## Crystals that contain tin: Debye temperature and minimum optical phonon frequency

Calculations with SevenNet-l3i5 in SevenNet provide the Debye temperature and minimum optical phonon frequency of the 8 crystals that contain tin shown in the table below.

| crystal | structure | elastic Debye temperature (K) | min. optical phonon at Γ (cm⁻¹) |
|---|---|---|---|
| CuAg5Sn2 | Pmm2 | 144 | 39.2 |
| Si3Ge3Sn2 | P3m1 | 270 | 41.3 |
| ZrSnS4 | Pc | 275 | 49.4 |
| Ba3Zr2SnO9 | Cmmm | 502 | 75.6 |
| Ba3Zr2SnO9 | P-3m1 | 501 | 85.5 |
| V6InSn | Pm-3 | 288 | 93.6 |
| Fe6SiSn | R-3m | 337 | 97.5 |
| SnSiO4 | Cmmm | 704 | 145.7 |

The table shows a broad tendency for the Debye temperature to follow the minimum optical phonon frequency: where the minimum optical phonon frequency is higher, the Debye temperature is usually higher too. V6InSn departs from this trend. Its minimum optical phonon frequency is higher than that of Ba3Zr2SnO9 (Cmmm) (93.6 cm⁻¹ against 75.6 cm⁻¹), yet its Debye temperature is lower (288 K against 502 K). SnSiO4 stands at the upper end of the range, with a minimum optical phonon frequency of 145.7 cm⁻¹, and CuAg5Sn2 at the lower end, with 39.2 cm⁻¹.